Table of band gaps for crystals that contain bromine

Using VASP 6.6.1, I obtained the band gaps of 10 crystals that contain bromine at the PBE+D3 level. These calculated values are listed in the table. I took the crystal structures from earlier relaxations performed with PBE+D3(BJ). The mean atomic mass follows from the formula and does not depend on the calculations.

| crystal | structure | band gap (eV) | mean atomic mass (u) |
|---|---|---|---|
| ZnCd3Br2Cl6 | P3m1 | 2.9 | 64.6 |
| Zn2BrCl3 | P3m1 | 3.2 | 52.8 |
| ZnCdBrCl3 | P3m1 | 3.1 | 60.7 |
| Zn3CdBr2Cl6 | P3m1 | 3.1 | 56.8 |
| Bi4AsTe4Br | C2/m | 0.0 | 150.1 |
| Cd2BrCl3 | P3m1 | 2.9 | 68.5 |
| BiSBr | Pnma | 1.9 | 107.0 |
| Zn2AsBr | R3m | 0.0 | 71.4 |
| SbSBr | Pnma | 1.6 | 77.9 |
| Bi4BrCl3O4 | Amm2 | 2.5 | 90.5 |

- The mean atomic mass and the band gap broadly run against each other in this table. A higher mean atomic mass usually comes with a smaller band gap.
- I find a departure from this tendency in BiSBr and Zn2AsBr. The mean atomic mass is 107.0 u for BiSBr and 71.4 u for Zn2AsBr, so it is higher for BiSBr, yet the band gap of BiSBr, 1.9 eV, is larger than the 0.0 eV of Zn2AsBr.
- Splitting the table, the 6 crystals that contain chlorine average 3.0 eV in band gap, while the others average 0.9 eV.